The table below lists the minimum direct gap and mean nearest-neighbour distance of 11 films with (0001) faces, all calculated with PBE in CP2K.

| crystal | crystal structure | film | minimum direct gap (eV) | mean nearest-neighbour distance (Å) |
|---|---|---|---|---|
| Rh4Ir2S9(0001) | – | 8 Å, Ir at the surface | 0.38 | 2.281 |
| Rh2S3(0001) | – | 8 Å, Rh at the surface | 0.46 | 2.292 |
| Te(0001) | P3_221 | 6.0 Å | 0.91 | 3.114 |
| In2Rh4S9(0001) | – | 8 Å, In at the surface | 1.04 | 2.358 |
| In2O3(0001) | R-3c | 12.1 Å | 1.11 | 2.124 |
| Al2Rh4S9(0001) | – | 8 Å, Al at the surface | 1.19 | 2.333 |
| Si3N4(0001) | P6_3/m | 5.8 Å | 2.42 | 1.668 |
| GeO2(0001) | P3_221 | 7.6 Å | 2.57 | 1.775 |
| AlGaO3(0001) | – | 9 Å, Ga at the surface | 3.37 | 1.876 |
| SiO2(0001) | P3_221 | 10.9 Å | 4.02 | 1.603 |
| Al2O3(0001) | R-3c | 13.0 Å | 5.03 | 1.827 |

On the whole, crystals with a larger minimum direct gap have a smaller mean nearest-neighbour distance, though the rule is not strict. The trend is not without exceptions. The minimum direct gap of In2Rh4S9(0001) is larger than that of Rh4Ir2S9(0001), 1.04 eV compared with 0.38 eV, but the mean nearest-neighbour distance of In2Rh4S9(0001) is larger: 2.358 Å against 2.281 Å. For mean nearest-neighbour distance, Te(0001) sits at the upper end of the table with 3.114 Å and SiO2(0001) at the lower end with 1.603 Å.